The table below gives the maximum atomic spin moment and gap between filled and empty levels of 11 molybdenum-doped crystals that contain oxygen, as calculated with PBEsol in GPAW.

```json
[
  {"crystal": "CsReO4", "crystal structure": "I4_1/amd", "defect": "Mo-doped, cell of 24 atoms", "max. spin moment of an atom (μB)": 0.146, "gap between filled and empty levels (eV)": 0.000},
  {"crystal": "CdAs2O6", "crystal structure": "P-31m", "defect": "Mo-doped, cell of 27 atoms", "max. spin moment of an atom (μB)": 0.634, "gap between filled and empty levels (eV)": 0.000},
  {"crystal": "Ta2O5", "crystal structure": "Pbam", "defect": "Mo-doped, cell of 28 atoms", "max. spin moment of an atom (μB)": 0.639, "gap between filled and empty levels (eV)": 0.000},
  {"crystal": "TaNbO5", "crystal structure": "Pmc2_1", "defect": "Mo-doped, cell of 28 atoms", "max. spin moment of an atom (μB)": 0.510, "gap between filled and empty levels (eV)": 0.000},
  {"crystal": "LaTaO4", "crystal structure": "Cmc2_1", "defect": "Mo-doped, cell of 24 atoms", "max. spin moment of an atom (μB)": 0.675, "gap between filled and empty levels (eV)": 0.042},
  {"crystal": "LaYNb2O8", "crystal structure": "C2", "defect": "Mo-doped, cell of 24 atoms", "max. spin moment of an atom (μB)": 0.726, "gap between filled and empty levels (eV)": 0.058},
  {"crystal": "CaZrTa2O8", "crystal structure": "C2", "defect": "Mo-doped, cell of 24 atoms", "max. spin moment of an atom (μB)": 0.741, "gap between filled and empty levels (eV)": 0.133},
  {"crystal": "YNbO4", "crystal structure": "P2/c", "defect": "Mo-doped, cell of 24 atoms", "max. spin moment of an atom (μB)": 0.732, "gap between filled and empty levels (eV)": 0.134},
  {"crystal": "YScTa2O8", "crystal structure": "P2", "defect": "Mo-doped, cell of 24 atoms", "max. spin moment of an atom (μB)": 0.749, "gap between filled and empty levels (eV)": 0.208},
  {"crystal": "LuScTa2O8", "crystal structure": "P2", "defect": "Mo-doped, cell of 24 atoms", "max. spin moment of an atom (μB)": 0.767, "gap between filled and empty levels (eV)": 0.254},
  {"crystal": "ZrO2", "crystal structure": "P4_2/nmc", "defect": "Mo-doped, cell of 24 atoms", "max. spin moment of an atom (μB)": 1.569, "gap between filled and empty levels (eV)": 1.208}
]
```

Crystals with a larger gap between filled and empty levels tend, on the whole, to have a larger maximum atomic spin moment as well. Compare Mo-doped YNbO4 and Mo-doped CaZrTa2O8: the gap between filled and empty levels is larger for Mo-doped YNbO4 (0.134 eV against 0.133 eV), whereas the maximum atomic spin moment of Mo-doped YNbO4 is smaller (0.732 μB against 0.741 μB). This does not follow the tendency. The largest maximum atomic spin moment in the table belongs to Mo-doped ZrO2 (1.569 μB). The smallest is that of Mo-doped CsReO4 (0.146 μB).